# Crystals that contain tin compared by Debye temperature and volume per atom

For this exercise we calculated the Debye temperature and volume per atom of 11 crystals that contain tin with PBEsol, using the unnamed plane-wave code, and collected the results in the table.

```
crystal,elastic Debye temperature (K),volume per atom (Å³)
SnSiO4 (F-43m),350,22.4
Mg4Si3SnN8 (P3m1),652,11.6
SiGe3Sn2 (P3m1),293,26.0
SnPb3O6 (R-3),312,14.4
ZnAg2SnS4 (Pmn2_1),233,22.2
Ge2SnC3 (Imm2),617,13.1
GeSn2Te3Se (Cm),166,29.2
Sn3PbSe4 (Pm-3m),234,26.9
Si9GeSn2 (P31m),430,22.3
Si11Sn (P3m1),500,21.1
Ni3Cu3Sn2 (P-6m2),348,13.0
```

The Debye temperature is highest for Mg4Si3SnN8, at 652 K, and lowest for GeSn2Te3Se, at 166 K. In most cases, the crystal with the larger volume per atom has the lower Debye temperature. Si9GeSn2 and SnPb3O6 go against this. The volume per atom is larger for Si9GeSn2 (22.3 Å³) than for SnPb3O6 (14.4 Å³), whereas the Debye temperature of Si9GeSn2, 430 K, is higher than that of SnPb3O6, 312 K. Compare ZnAg2SnS4 and Si9GeSn2. The volume per atom hardly differs (22.2 Å³ against 22.3 Å³), while the Debye temperature differs clearly (233 K against 430 K).